**Table of distance to the site's neighbours and change in volume per atom for point defects in crystals that contain phosphorus**

Listed are 18 point defects in crystals that contain phosphorus with their distance to the site's neighbours and change in volume per atom, all calculated with LDA as implemented in the unnamed plane-wave code.

```
crystal      crystal structure                                                               defect  mean distance to neighbours (Å)  change in volume (%)
B7P2N5                     R3m                                                             14.3% Si                           2.0592                   7.1
Al2Ga4PN5                 P3m1                                           Sn-doped, cell of 48 atoms                           2.0994                   2.2
Al5GaAs3P2N                 Cm                                           Sn-doped, cell of 36 atoms                           2.5533                   2.1
Al2GaP3                   P3m1                                           Cd-doped, cell of 24 atoms                           2.4762                   1.5
AlGa3P4                  P-43m                                           Sn-doped, cell of 32 atoms                           2.5008                   1.3
CaMn2AsP                  P3m1                                           Sr-doped, cell of 30 atoms                           2.9461                   1.3
Ru2PS2Br                  P2_1                                           Te-doped, cell of 24 atoms                           2.5146                   1.1
In2AsP                    P3m1                                           Sn-doped, cell of 36 atoms                           2.6270                   0.8
Nb4AsP3                     Cm    Ge-doped, +1% biaxial strain in the (001) plane, cell of 24 atoms                           2.5766                   0.7
PdAsP                       Cc                                                             8.33% Ag                           2.4462                   0.7
Ga4PN3                   P-43m                                            C-doped, cell of 32 atoms                           1.9846                   0.4
KMgP                      Cmme  Ba-doped, −4.5% biaxial strain in the (110) plane, cell of 24 atoms                           3.4760                   0.2
Nb4P3C                    P3m1                                                              5.56% S                           2.5717                   0.1
EuRu4P12                  Im-3                                           Rh-doped, cell of 34 atoms                           2.3433                   0.1
Ga5AsP2N2                  R3m                                            C-doped, cell of 30 atoms                           2.0440                  -0.4
Mg4P2Se                 P4/mmm                                           Cl-doped, cell of 28 atoms                           2.6614                  -0.6
Al2AsP                    P3m1                                            C-doped, cell of 48 atoms                           2.0118                  -2.2
GaAlP2                   P-4m2                                                               25% Fe                           2.1576                  -3.5
```

Knowing the distance to the site's neighbours of a crystal here says little about its change in volume per atom. The 5 crystals that contain nitrogen have a mean change in volume per atom of 2.3 %, the others one of 0.1 %. Among these crystals, the largest change in volume per atom belongs to B7P2N5 with 14.3% Si and the smallest change in volume per atom to GaAlP2 with 25% Fe. Similar distances to the site's neighbours (2.0592 Å for B7P2N5 with 14.3% Si, 2.0440 Å for C-doped Ga5AsP2N2) come here with clearly different changes in volume per atom, 7.1 % and -0.4 %.